**Table of density of states near the Fermi level, formation energy and mean nearest-neighbour distance for crystals of space group F222**

The table lists the density of states near the Fermi level, formation energy and mean nearest-neighbour distance of 9 crystals of space group F222, calculated with r2SCAN in the unnamed plane-wave code. Unlike the other columns, the mean atomic mass comes directly from the formula, not from the calculations.

```
crystal   DOS within 0.2 eV of the Fermi level (states/eV per atom)  formation energy (eV/atom)  mean atomic mass (u)  mean nearest-neighbour distance (Å)
GeSn                                                          0.412                        0.29                  95.7                                 2.80
Si3GePb2                                                      0.445                        0.49                  95.2                                 2.69
ZrNbGe4                                                       0.304                       -0.42                  79.1                                 2.68
HfNbGe4                                                       0.299                       -0.37                  93.7                                 2.67
HfSiGe                                                        0.290                       -0.44                  93.1                                 2.67
TiNbGe4                                                       0.340                       -0.36                  71.9                                 2.63
TiNbSi4                                                       0.242                       -0.54                  42.2                                 2.54
TiWSi4                                                        0.279                       -0.40                  57.3                                 2.50
Pd2Si3Ge                                                      0.370                        0.10                  61.6                                 2.44
```

The mean atomic mass generally follows the mean nearest-neighbour distance: a larger mean nearest-neighbour distance mostly comes with a higher mean atomic mass. TiNbSi4 has a larger mean nearest-neighbour distance than Pd2Si3Ge (2.54 Å against 2.44 Å), yet its mean atomic mass is lower: 42.2 u against 61.6 u. Replacing one element by the next in its group does not move the mean nearest-neighbour distance in one direction: TiNbGe4 2.63 Å, ZrNbGe4 2.68 Å, HfNbGe4 2.67 Å. The largest mean nearest-neighbour distance in the table belongs to GeSn (2.80 Å), the smallest to Pd2Si3Ge (2.44 Å).